Computed transverse speed of sound, elastic constant C11 and shear modulus across crystals of three elements

The table below lists the transverse speed of sound, elastic constant C11 and shear modulus of 7 crystals of three elements, all calculated with PBE+D3 in VASP.

| crystal | structure | transverse speed of sound (km/s) | C11 (GPa) | shear modulus (GPa) |
|---|---|---|---|---|
| CsCuCl3 | cubic perovskite | 2.1 | 54 | 19 |
| CsPbCl3 | cubic perovskite | 1.7 | 60 | 12 |
| CsCaCl3 | cubic perovskite | 2.4 | 59 | 17 |
| LaHS | P4/nmm | 2.8 | 150 | 42 |
| ZnSiN2 | R-3m | 4.6 | 533 | 122 |
| Al3SbAs2 | I-4m2 | 3.0 | 118 | 36 |
| ZnGeN2 | R-3m | 3.6 | 420 | 92 |

Crystals with a higher transverse speed of sound mostly have a higher shear modulus as well, though the trend is not strict. An exception to this trend shows up with CsCaCl3 and CsCuCl3. Although CsCaCl3 has the higher transverse speed of sound of the two (2.4 km/s against 2.1 km/s), its shear modulus is lower, at 17 GPa against 19 GPa.

Among these crystals, ZnSiN2 has the highest transverse speed of sound, at 4.6 km/s, while CsPbCl3 has the lowest transverse speed of sound, at 1.7 km/s. The 3 crystals that contain chlorine have a mean transverse speed of sound of 2.1 km/s, compared with 3.5 km/s for the rest.